# Computed longitudinal speed of sound and band gap for a set of crystals that contain oxygen

In this example, 7 crystals that contain oxygen are compared. Their longitudinal speed of sound and band gap were calculated with PBEsol, using the unnamed code.

\begin{tabular}{lrrr}
\hline
crystal & structure & longitudinal speed of sound (km/s) & band gap (eV) \\
\hline
MoSnO5 & Pmc2\_1 & 2.853 & 1.236 \\
Al2GaAg3O6 & C2/m & 6.053 & 1.256 \\
ScIn3O6 & R3 & 6.339 & 2.141 \\
Sc2GaInO6 & P-6m2 & 7.160 & 2.366 \\
Lu2Ti2O7 & Fd-3m & 6.799 & 2.581 \\
SrCa4O5 & C2/m & 7.354 & 3.443 \\
SiGeO4 & F-43m & 8.775 & 4.242 \\
\hline
\end{tabular}

The band gap ranges from 1.236 eV for MoSnO5 to 4.242 eV for SiGeO4. In general, the longitudinal speed of sound tends to be higher where the band gap is larger. This is a tendency, not a strict rule. Not all crystals follow the trend, as Lu2Ti2O7 and Sc2GaInO6 show. The band gap is larger for Lu2Ti2O7 (2.581 eV versus 2.366 eV), but the longitudinal speed of sound of Lu2Ti2O7, 6.799 km/s, is lower than that of Sc2GaInO6, 7.160 km/s. The band gap of MoSnO5 (1.236 eV) is close to that of Al2GaAg3O6 (1.256 eV). Their longitudinal speed of sound, however, differs clearly, with 2.853 km/s for MoSnO5 against 6.053 km/s for Al2GaAg3O6. A band gap from PBEsol is usually smaller than the measured band gap of the same crystal.